Single layers compared by mean nearest-neighbour distance and net spin moment per atom

Using VASP, the mean nearest-neighbour distance and net spin moment per atom of 10 single layers were calculated with LDA. The results are set out in the table below.

| crystal | mean nearest-neighbour distance (Å) | net moment per atom (μB) |
|---|---|---|
| TiBr3 | 2.527 | 0.250 |
| CrWMo2As4I4 | 2.571 | 0.036 |
| CoC2S2N2 | 1.397 | 0.143 |
| VCoS2Br2 | 2.304 | 0.325 |
| MnSnP2S6 | 2.167 | 0.500 |
| CrSBr | 2.375 | 1.000 |
| NiC2S2N2 | 1.400 | 0.230 |
| CrCoS2Br2 | 2.299 | 0.481 |
| MnSnP2Se5S | 2.272 | 0.500 |
| CeTe3 | 3.124 | 0.162 |

The net spin moment per atom and the mean nearest-neighbour distance of these crystals do not appear to be related in any clear way. Averaged over the 7 crystals that contain sulfur, the net spin moment per atom is 0.454 μB. Over the remaining crystals it is 0.149 μB.